Films that contain zinc: calculated surface energy and mean nearest-neighbour distance

This table summarises the surface energy and mean nearest-neighbour distance of 9 films that contain zinc. Each value comes from a MACE-MPA-0 calculation run in MACE 0.3.16.

```json
[
  {"crystal": "K4ZnAsP(11-20)", "crystal structure": "R3m", "film": "8.5 Å", "surface energy (J/m²)": 0.28, "mean nearest-neighbour distance (Å)": 2.82},
  {"crystal": "Na2Zn(101)", "crystal structure": "I4/mcm", "film": "11.2 Å", "surface energy (J/m²)": 0.24, "mean nearest-neighbour distance (Å)": 2.95},
  {"crystal": "ZnCu3(110)", "crystal structure": "Pmmm", "film": "8.4 Å", "surface energy (J/m²)": 1.05, "mean nearest-neighbour distance (Å)": 2.56},
  {"crystal": "MgZn3O4(11-20)", "crystal structure": "P3m1", "film": "4.9 Å", "surface energy (J/m²)": 1.07, "mean nearest-neighbour distance (Å)": 1.93},
  {"crystal": "ZnPb(110)", "crystal structure": "CsCl type", "film": "12.9 Å", "surface energy (J/m²)": 0.30, "mean nearest-neighbour distance (Å)": 3.12},
  {"crystal": "ZnPdRuPb(110)", "crystal structure": "P4mm", "film": "6.8 Å", "surface energy (J/m²)": 0.73, "mean nearest-neighbour distance (Å)": 2.65},
  {"crystal": "NbZn2Fe(110)", "crystal structure": "P4/mmm", "film": "5.8 Å", "surface energy (J/m²)": 1.54, "mean nearest-neighbour distance (Å)": 2.60},
  {"crystal": "ZnCu(11-20)", "crystal structure": "R-3m", "film": "5.3 Å", "surface energy (J/m²)": 1.10, "mean nearest-neighbour distance (Å)": 2.51},
  {"crystal": "ZnCdTe2(11-20)", "crystal structure": "R3m", "film": "6.8 Å", "surface energy (J/m²)": 0.17, "mean nearest-neighbour distance (Å)": 2.70}
]
```

The surface energy ranges from 0.17 J/m² for ZnCdTe2(11-20) to 1.54 J/m² for NbZn2Fe(110). Crystals with a larger mean nearest-neighbour distance generally have a lower surface energy, although the trend is not without exceptions. Compare ZnPb(110) with ZnCdTe2(11-20): the former has the larger mean nearest-neighbour distance, at 3.12 Å against 2.70 Å, but its surface energy of 0.30 J/m² is higher than the 0.17 J/m² of ZnCdTe2(11-20).